Here are 9 crystals of space group Cm together with their density, formation energy and volume per atom. These values are calculated, not measured: the method is PBEsol, and the program is the unnamed code. Note the difference in kind here: the mean atomic mass comes from the formula alone, not from the calculations.

| crystal | mean atomic mass (u) | density (g/cm³) | formation energy (eV/atom) | volume per atom (Å³) |
|---|---|---|---|---|
| Si5Pb3 | 95.3 | 6.4 | 0.289 | 24.5 |
| Ge2Pb3C | 129.8 | 8.0 | 0.779 | 26.9 |
| GaIn7Sb7N | 108.7 | 5.9 | 0.025 | 30.6 |
| Al2In4Sb3P3 | 81.0 | 4.8 | -0.148 | 27.8 |
| Hf2NbWO8 | 63.5 | 8.2 | -2.795 | 12.8 |
| Hg5Se2S3 | 125.7 | 7.8 | -0.201 | 26.7 |
| NiCu2Ir | 94.5 | 13.1 | 0.098 | 11.9 |
| Hf3W3C5 | 104.3 | 14.5 | -0.538 | 12.0 |
| ZrHf | 134.9 | 10.2 | 0.000 | 22.0 |

If we sort by volume per atom, GaIn7Sb7N comes out on top with 30.6 Å³ and NiCu2Ir ends up last with 11.9 Å³. In most rows, the volume per atom is smaller when the density is higher. This is a tendency rather than a strict rule. Compare Ge2Pb3C and Si5Pb3. Ge2Pb3C has the higher density, 8.0 g/cm³ against 6.4 g/cm³. But its volume per atom, 26.9 Å³, is larger than the 24.5 Å³ of Si5Pb3. With a mean atomic mass of 129.8 u against 95.3 u for Si5Pb3, the heavier atoms of Ge2Pb3C make it the denser crystal, even though each atom has more room.